## Results for crystals that contain tellurium: band gaps

Calculations with rSCAN in VASP 6.6.1 give the band gaps of 9 crystals that contain tellurium. The table collects the results. Before these calculations, all structures were relaxed with r2SCAN+rVV10. The column for mean atomic mass is taken from the formula alone, not from the calculations.

```
crystal    structure  mean atomic mass (u)  band gap (eV)
Ti4Te7Se        P3m1                  97.0           0.00
SnSb2Te4        R-3m                 124.7           0.37
Cd4Te2SeS         Pm                 102.0           0.00
Mo4Te7Se        P3m1                 113.0           0.44
MoSnTe4         P2/m                 120.8           0.00
Pb4Te2SeS         Pm                 149.4           0.79
V4Te7Se         P3m1                  98.0           0.00
Te2C            Pa-3                  89.1           1.37
Te2C            Pbcn                  89.1           0.90
```

For these crystals, the mean atomic mass and the band gap appear to be unrelated.